The effective hole mass, minimum direct gap and effective electron mass of 9 crystals that contain silicon were calculated with PBEsol. The program was Quantum ESPRESSO. The results are in the table. The mean atomic mass was worked out from the formula. It is not a result of the calculations.

| crystal | structure | hole mass (mₑ) | minimum direct gap (eV) | electron mass (mₑ) | mean atomic mass (u) |
|---|---|---|---|---|---|
| VCoSi | half-Heusler | 0.67 | 1.018 | 0.33 | 46.0 |
| HfCd4SiO8 | P2/m | 2.51 | 1.235 | 0.21 | 56.0 |
| HfTiSi2O8 | Immm | 1.79 | 1.417 | 0.80 | 34.2 |
| Ca2SiSnP4 | I-4 | 0.43 | 1.719 | 0.63 | 43.9 |
| Si2CSO | Cc | 1.55 | 2.745 | 0.63 | 23.2 |
| Ba3NbGa3Si2O14 | P321 | 3.07 | 3.650 | 0.90 | 43.2 |
| HfSiCO6 | P1 | 2.78 | 4.741 | 1.86 | 35.0 |
| Si3GeO8 | P3 | 1.90 | 4.760 | 0.63 | 23.7 |
| SiO2 | P4_32_12 | 1.81 | 5.585 | 0.54 | 20.0 |

SiO2 has the largest minimum direct gap in the table, 5.585 eV. The smallest minimum direct gap belongs to VCoSi, with 1.018 eV. The minimum direct gap and the mean atomic mass mostly move in opposite ways. A crystal with a larger minimum direct gap usually has a lower mean atomic mass. Compare Ba3NbGa3Si2O14 and HfTiSi2O8. The minimum direct gap is larger for Ba3NbGa3Si2O14, 3.650 eV against 1.417 eV. Still, the mean atomic mass of Ba3NbGa3Si2O14 is higher, 43.2 u against 34.2 u.